**Calculated birefringence and band gap for crystals that contain oxygen**

The values in the table were obtained from PBEsol calculations in Quantum ESPRESSO and cover the birefringence and band gap of 7 crystals that contain oxygen.

```
crystal            birefringence, extraordinary less ordinary index  band gap (eV)
LaYO3 (R-3c)                                                −0.1394          4.248
ZrHf3O8 (P-4m2)                                             −0.1040          4.367
Mg2SO (P4/mmm)                                              −0.0209          3.124
Na6BrClO2 (Fm-3m)                                            0.0000          2.010
SiO2 (P3_121)                                                0.0095          5.743
Ba2ZrPbO6 (I4/m)                                             0.0258          2.184
CO2 (P3_121)                                                 0.0454          6.135
```

The highest birefringence in the table was found for CO2 (0.0454), the lowest birefringence for LaYO3 (-0.1394). Within this set, knowing the birefringence of a crystal said little about its band gap.